Calculated values of minimum direct gaps for crystals of space group P4mm

The minimum direct gaps of 6 crystals of space group P4mm were computed at the PBE0@PBE level with GPAW. The table below gives the results. Structure relaxation had been done earlier with rVV10. The mean atomic mass column followed directly from each formula and was not calculated.

```
crystal  minimum direct gap (eV)  mean atomic mass (u)
MgSnO2                      3.54                  43.8
GeSnO2                      3.45                  55.8
CdSnO2                      2.44                  65.8
CdSn3O4                     2.54                  66.6
MgSn3O4                     3.12                  55.6
ZnSnO2                      3.20                  54.0
```

The minimum direct gap mostly fell as the mean atomic mass rose across the table. An exception appeared between GeSnO2 and MgSn3O4. The mean atomic mass was 55.8 u for GeSnO2 and 55.6 u for MgSn3O4, but the minimum direct gap was 3.45 eV and 3.12 eV, so the minimum direct gap of GeSnO2 was larger. Across the table, the minimum direct gap ranged from 2.44 eV for CdSnO2 to 3.54 eV for MgSnO2.